**Worked example: change in volume per atom, density of states near the Fermi level and distance to the site's neighbours of point defects in crystals that contain carbon**

Here we look at 6 point defects in crystals that contain carbon. Their change in volume per atom, density of states near the Fermi level and distance to the site's neighbours were calculated with LDA, using CP2K, and are collected in the table.

| crystal | crystal structure | defect | change in volume (%) | DOS within 0.4 eV of the Fermi level (states/eV per atom) | mean distance to neighbours (Å) |
|---|---|---|---|---|---|
| Si7Ge4SnC4 | P3m1 | 4.76% Ga | 0.42 | 0.105 | 2.2447 |
| Si2GeC | P-4m2 | 6.25% Al | 0.41 | 0.123 | 2.0687 |
| Si7Ge3C4 | R3m | 8.33% P | 3.99 | 0.206 | 2.2652 |
| Si5Ge2SnC2 | R3m | 16.7% B | 0.83 | 0.165 | 2.1190 |
| Al2CS | R3m | 25% P | 0.41 | 0.188 | 1.7597 |
| B13C2 | R-3m | 7.69% N | -4.39 | 0.074 | 1.7880 |

The density of states near the Fermi level ranges from 0.074 states/eV per atom for B13C2 with 7.69% N up to 0.206 states/eV per atom for Si7Ge3C4 with 8.33% P. As a rule, the density of states near the Fermi level and the change in volume per atom rise together here, although the rule need not hold for every pair. Check Al2CS with 25% P and Si7Ge4SnC4 with 4.76% Ga for yourself. Al2CS with 25% P has the higher density of states near the Fermi level (0.188 states/eV per atom, against 0.105 states/eV per atom for Si7Ge4SnC4 with 4.76% Ga), yet its change in volume per atom (0.41 %) is smaller than that of Si7Ge4SnC4 with 4.76% Ga (0.42 %).